### Computed maximum zone-centre phonon frequency without LO shift, minimum optical phonon frequency and density, crystals of space group Pmmn

The table below lists the maximum zone-centre phonon frequency without LO shift, minimum optical phonon frequency and density of 16 crystals of space group Pmmn, which I calculated with PET-OMAD-S in UPET 0.3.1. The mean atomic mass needs no calculation beyond the formula itself.

```
crystal   max. phonon at Γ, no LO shift (cm⁻¹)  mean atomic mass (u)  min. optical phonon at Γ (cm⁻¹)  density (g/cm³)
HfTiC2                                     684                 62.59                              142              9.3
ZrTiC2                                     680                 40.78                              196              6.0
ZrHfN2                                     639                 74.43                              132             10.7
YScN2                                      588                 40.47                              147              5.3
MgHgO2                                     568                 64.22                               40              8.8
ScInN2                                     564                 46.95                              115              6.6
MgCdO2                                     495                 42.18                               86              6.2
HfTa3Si4                                   385                104.21                              -53             10.9
AlNi                                       382                 42.84                               61              6.0
HfNbSi2                                    380                 81.89                              -26              8.3
Zr3HfSi4                                   366                 70.56                             -119              6.7
ZrHfSi2                                    358                 81.47                             -112              7.8
ScTaZnAs                                   316                 91.55                              -57              8.4
ScTaInAs                                   291                103.91                              -48              8.5
Ag2PdSn                                    180                110.22                               55             10.7
InBi                                       120                161.90                               19              9.3
```

On the whole, the maximum zone-centre phonon frequency without LO shift is lower where the mean atomic mass is higher. I note ZrHfN2 against AlNi as an exception: the mean atomic mass is 74.43 u vs. 42.84 u, so the mean atomic mass of ZrHfN2 is higher, while its maximum zone-centre phonon frequency without LO shift, 639 cm⁻¹, is higher than the 382 cm⁻¹ I get for AlNi. HfTa3Si4 and ZrHfSi2 also go against the trend: HfTa3Si4 has the higher mean atomic mass (104.21 u against 81.47 u), yet its maximum zone-centre phonon frequency without LO shift is higher, 385 cm⁻¹ against 358 cm⁻¹ for ZrHfSi2. I get the highest maximum zone-centre phonon frequency without LO shift for HfTiC2, at 684 cm⁻¹, and the lowest maximum zone-centre phonon frequency without LO shift for InBi, at 120 cm⁻¹. A negative entry in the phonon column marks an imaginary frequency. I take that as a sign that this form of the structure is not stable.